Calculated formation energy, density of states near the Fermi level and volume per atom of crystals that contain platinum

The table below lists the formation energy, density of states near the Fermi level and volume per atom of 8 crystals that contain platinum, as calculated with SCAN+rVV10 in VASP 6.6.1. The mean atomic mass is included for reference. It is obtained from the formula and does not depend on the calculations.

| crystal | formation energy (eV/atom) | mean atomic mass (u) | DOS within 0.2 eV of the Fermi level (states/eV per atom) | volume per atom (Å³) |
|---|---|---|---|---|
| FeNiPt2 (P2/m) | -0.283 | 126 | 0.61 | 13.2 |
| MgNbPt2 (P4/mmm) | -0.968 | 127 | 0.34 | 15.2 |
| MgTiPt2 (P4/mmm) | -1.153 | 116 | 0.33 | 14.9 |
| Al2Pt (antifluorite) | -1.159 | 83 | 0.37 | 16.7 |
| MgTaPt2 (P4/mmm) | -0.947 | 149 | 0.33 | 15.2 |
| NbAl5Pt2 (I4/mmm) | -0.798 | 77 | 0.38 | 15.0 |
| MgPt2W (P4/mmm) | -0.656 | 150 | 0.40 | 14.9 |
| MnPt3 (Cu3Au type) | -0.584 | 160 | 0.64 | 14.4 |

Crystals with a larger volume per atom tend to have a lower formation energy, although the relation is not strict. The comparison of MgTaPt2 with MgTiPt2 runs against this tendency. Although the volume per atom of MgTaPt2 is larger, at 15.2 Å³ compared with 14.9 Å³, its formation energy of -0.947 eV/atom is higher than the -1.153 eV/atom of MgTiPt2.